### Calculated formation energy, density and minimum direct gap across crystals that contain fluorine

The table below collects the calculated formation energy, density and minimum direct gap of 13 crystals that contain fluorine, obtained with PBE in CP2K.

| crystal | structure | formation energy (eV/atom) | density (g/cm³) | minimum direct gap (eV) |
|---|---|---|---|---|
| AgHF2 | R-3m | -1.292 | 4.04 | 1.63 |
| ZnCdF4 | I4_1/amd | -2.130 | 5.63 | 2.86 |
| K4PdPtF12 | R-3m | -2.133 | 3.69 | 1.62 |
| CdF2 | fluorite | -2.190 | 6.00 | 3.42 |
| CsInPb2F6 | R3 | -2.285 | 5.59 | 3.64 |
| MgCuF3 | P2/m | -2.358 | 3.51 | 1.86 |
| NaInF4 | R-3m | -2.557 | 4.35 | 4.05 |
| KNaGeF6 | F-43m | -2.670 | 2.87 | 5.54 |
| MgPb2F6 | I4/mmm | -2.704 | 7.09 | 4.76 |
| KNa2ScF6 | Fm-3m | -3.090 | 2.23 | 5.06 |
| NaYF4 | R-3m | -3.651 | 3.59 | 6.75 |
| Ca2MgF6 | P-3m1 | -3.701 | 3.10 | 6.72 |
| KYF4 | R-3m | -3.702 | 3.41 | 7.17 |

At the top of the range in formation energy stands AgHF2 with -1.292 eV/atom, while KYF4, with -3.702 eV/atom, sits at the bottom. As a rule, the formation energy tends to be lower where the minimum direct gap is larger. For CdF2, the minimum direct gap of 3.42 eV exceeds the 1.86 eV of MgCuF3, yet its formation energy is higher, -2.190 eV/atom against -2.358 eV/atom, contrary to the trend.